## Calculated density of states near the Fermi level, surface energy and work function for films with (100) faces

For 11 films with (100) faces, the density of states near the Fermi level, surface energy and work function were calculated with PBEsol. The calculations were done in VASP. The table shows the results.

```
crystal        crystal structure    film  DOS within 0.2 eV of the Fermi level (states/eV per atom)  surface energy (J/m²)  work function (eV)
HfTa4C5(100)                C2/m  13.7 Å                                                        0.3                  3.904                 4.5
W2Mo3(100)                  C2/m  10.5 Å                                                        0.8                  3.615                 4.2
ZrTa2C3(100)              P2_1/m  16.6 Å                                                        0.3                  3.450                 3.6
Zr4CuAg(100)                C2/m  22.7 Å                                                        1.0                  2.321                 3.9
V2Al5(100)                P4/mbm   4.5 Å                                                        1.4                  2.138                 4.2
V2Ga5(100)                P4/mbm  13.3 Å                                                        0.7                  1.827                 4.4
Sc2Ni2Sn(100)             P4/mbm   7.0 Å                                                        0.7                  1.638                 3.5
MgSc2Ga2(100)             P4/mbm   7.2 Å                                                        1.0                  1.580                 3.7
Al3Cu4(100)                 C2/m   4.2 Å                                                        0.4                  1.553                 4.5
V2SeS(100)                  Pmmn   9.6 Å                                                        1.0                  1.161                 4.3
NiAg2Sn(100)              P4/nmm   4.2 Å                                                        0.6                  1.113                 4.3
```

The table spans values of the surface energy from 1.113 J/m² to 3.904 J/m². The top value is found for HfTa4C5(100). The bottom value is found for NiAg2Sn(100). Knowing the surface energy of a crystal in this table does not help much to guess its density of states near the Fermi level. Compare MgSc2Ga2(100) and Al3Cu4(100). Their surface energy is almost the same, 1.580 J/m² and 1.553 J/m². Their density of states near the Fermi level is not, with 1.0 states/eV per atom for MgSc2Ga2(100) and 0.4 states/eV per atom for Al3Cu4(100).